### Table of net spin moment per atom and formation energy for crystals that contain indium

The table lists the net spin moment per atom and formation energy of 14 crystals that contain indium, calculated with PBE in VASP 6.6.1.

```
crystal,structure,net moment per atom (μB),formation energy (eV/atom)
In8Fe3Ni2,I-42m,0.16,0.215
La11In9Ni4,Cmmm,0.00,-0.514
In2Cu2O5,P6_3/mmc,0.21,-0.942
LaIn4Co4,P6_3/mmc,0.00,0.049
In4CdCo,I4/mcm,0.00,0.071
In2Fe21B6,Fm-3m,1.49,-0.145
NaEuInHg,P4/nmm,1.78,-0.346
YIn8Ni4,I4/mmm,0.00,-0.157
InCoAu2P7,P2_1/m,0.00,-0.101
VInPt,Amm2,0.00,-0.177
TaInCo6,P6_3/mmc,0.73,0.060
Sr5InCo5,P-6m2,0.60,0.110
AlInFe2Co4,R-3m,1.26,-0.138
ScIn2Fe4Ag2,P6_3/mmc,0.00,0.207
```

The values of formation energy scatter without a clear dependence on net spin moment per atom. In8Fe3Ni2 has the highest formation energy (0.215 eV/atom) and In2Cu2O5 the lowest formation energy (−0.942 eV/atom).